Point defects in crystals that contain nitrogen: distance to the site's neighbours and change in volume per atom

For 10 point defects in crystals that contain nitrogen, we worked out the distance to the site's neighbours and change in volume per atom. The method was AM05, and the program was SIESTA. The table shows the values.

```
crystal    crystal structure                     defect  mean distance to neighbours (Å)  change in volume (%)
HgGeN2                  P3m1                   11.1% Li                           2.0331                −2.578
ZrMoN2                 P-6m2                     25% Hf                           2.2588                −0.378
Al3PN2                  P3m1                   8.33% Cd                           2.1633                 0.103
GeN2                    Pa-3  P-doped, cell of 24 atoms                           1.9948                 0.316
Ba3AsN                 Pm-3m                   12.5% Te                           3.9183                 0.724
ZrHfTiN3                P3m1                    8.33% S                           2.4280                 4.032
AlN                 wurtzite  P-doped, cell of 36 atoms                           2.2068                 4.165
InN              zinc blende                    12.5% S                           2.4910                 7.628
Ti4V3MoN4               Pmm2                      25% S                           2.1784                10.131
Si3N4                  Fd-3m                   16.7% Sb                           2.0012                11.475
```

The distance to the site's neighbours is largest for Ba3AsN with 12.5% Te, at 3.9183 Å. It is smallest for P-doped GeN2, at 1.9948 Å. Looking at the distance to the site's neighbours and the change in volume per atom together, we find no clear relation between them.